Calculated Fermi velocity, density of states near the Fermi level and Debye temperature of crystals that contain tungsten

The table lists Fermi velocity, density of states near the Fermi level and Debye temperature for 6 crystals that contain tungsten. All values were calculated with RPBE in SIESTA.

| crystal | mean Fermi velocity (×10⁵ m/s) | DOS within 0.2 eV of the Fermi level (states/eV per atom) | elastic Debye temperature (K) |
|---|---|---|---|
| RhW (P4/mmm) | 7.20 | 0.5 | 413.68 |
| TaWMo2 (P2/m) | 7.24 | 0.4 | 368.11 |
| WS3 (ReO3 type) | 4.93 | 0.7 | 345.23 |
| ZrW2Mo (P2/m) | 4.76 | 0.8 | 309.25 |
| ZrW (Cmmm) | 4.92 | 1.3 | 251.88 |
| WC (zinc blende) | 4.37 | 0.5 | 218.71 |

Crystals with a higher Debye temperature mostly have a higher Fermi velocity as well. Compare RhW and TaWMo2. For RhW, the Debye temperature is 413.68 K, for TaWMo2 it is 368.11 K. So the Debye temperature of RhW is higher. But the Fermi velocity of RhW, 7.20 ×10⁵ m/s, is lower than that of TaWMo2, 7.24 ×10⁵ m/s. RhW has the highest Debye temperature in the table, 413.68 K. The lowest Debye temperature belongs to WC, with 218.71 K.